The table below lists the minimum optical phonon frequency, heat capacity at 300 K, entropy at 298 K and Grüneisen parameter of 9 crystals that contain palladium, calculated with PBEsol in VASP.

| crystal | min. optical phonon at Γ (cm⁻¹) | isobaric heat capacity at 300 K (J/(K·mol of atoms)) | entropy at 298 K (J/(K·mol of atoms)) | Grüneisen parameter at 300 K |
|---|---|---|---|---|
| YInPd2 (Heusler) | 81 | 25.5 | 43.7 | 2.502 |
| PdRh (P4/mmm) | 179 | 25.3 | 33.7 | 2.308 |
| Pd3Ru (Cu3Au type) | 164 | 25.3 | 34.3 | 2.365 |
| ZrPd2 (I4/mmm) | 133 | 24.9 | 38.6 | 2.157 |
| NbPd3 (I4/mmm) | 155 | 24.5 | 33.9 | 2.283 |
| VPd (P4/mmm) | 170 | 24.4 | 31.2 | 2.143 |
| PdAsSe (P2_13) | 82 | 24.2 | 34.3 | 1.338 |
| PdAsS (P2_13) | 99 | 23.5 | 30.1 | 1.317 |
| TiPdGe (half-Heusler) | 207 | 23.3 | 29.6 | 1.563 |

Crystals with a higher minimum optical phonon frequency mostly had a lower entropy at 298 K, though not in every case. An exception to this was found in Pd3Ru compared with PdAsS: 164 cm⁻¹ against 99 cm⁻¹ for the minimum optical phonon frequency, which is higher for Pd3Ru, but 34.3 J/(K·mol of atoms) against 30.1 J/(K·mol of atoms) for the entropy at 298 K, which is higher for Pd3Ru.